Calculated Debye temperature, band gap and longitudinal speed of sound for crystals that contain tellurium

I ran 8 crystals that contain tellurium through VASP at the PBEsol level. The table gives their Debye temperature, band gap and longitudinal speed of sound.

```
crystal           elastic Debye temperature (K)  band gap (eV)  longitudinal speed of sound (km/s)
Ca2MgTe3 (P-3m1)                         253.73          1.488                               4.115
K3LaY2Te6 (C2/m)                         192.37          1.275                               3.322
BaPbTe2 (P4/mmm)                         163.55          1.024                               3.042
Al2PbTe4 (I422)                          176.03          0.833                               3.031
HgPb3Te4 (Pm-3m)                         162.95          0.000                               2.917
PtTe (P4_2/mmc)                          140.31          0.000                               3.379
Ag2Te (Cmce)                             139.11          0.000                               3.157
CdHg4Te5 (I-4m2)                         141.05          0.000                               2.832
```

Debye temperature and band gap tend to go together. Where the Debye temperature is higher, the band gap is usually larger too. BaPbTe2 and Al2PbTe4 are a counterexample. With 176.03 K against 163.55 K, Al2PbTe4 has the higher Debye temperature. But its band gap is smaller: 0.833 eV, against 1.024 eV for BaPbTe2. For HgPb3Te4 the Debye temperature is 162.95 K, for BaPbTe2 it is 163.55 K, so nearly the same. The band gap is 0.000 eV for HgPb3Te4 but 1.024 eV for BaPbTe2.